# Results for films that contain gallium: density of states near the Fermi level and work function

This table covers 7 films that contain gallium. The density of states near the Fermi level and work function shown for each were computed with PBEsol, and the runs were done in SIESTA 5.4.2. Structure relaxation had been done separately, with r2SCAN.

<table>
<tr><th>crystal</th><th>crystal structure</th><th>film</th><th>DOS within 0.2 eV of the Fermi level (states/eV per atom)</th><th>work function (eV)</th></tr>
<tr><td>YGaPt(10-10)</td><td>P-62m</td><td>6.3 Å</td><td>0.7</td><td>2.720</td></tr>
<tr><td>TiGaNi(10-10)</td><td>P-62m</td><td>5.8 Å</td><td>1.2</td><td>3.942</td></tr>
<tr><td>LuGa3(111)</td><td>Cu3Au type</td><td>12.0 Å</td><td>0.4</td><td>3.974</td></tr>
<tr><td>GaFe3(311)</td><td>Cu3Au type</td><td>6.5 Å</td><td>0.8</td><td>4.114</td></tr>
<tr><td>ZnGaAu(10-10)</td><td>P-62m</td><td>18.8 Å</td><td>0.3</td><td>4.362</td></tr>
<tr><td>AlGa8Ni6(10-11)</td><td>R-3</td><td>11.1 Å</td><td>0.4</td><td>4.442</td></tr>
<tr><td>GaFe(110)</td><td>CsCl type</td><td>6.1 Å</td><td>1.1</td><td>4.459</td></tr>
</table>

The density of states near the Fermi level spans from 0.3 states/eV per atom for ZnGaAu(10-10) to 1.2 states/eV per atom for TiGaNi(10-10). The density of states near the Fermi level and the work function do not show any clear connection across these crystals.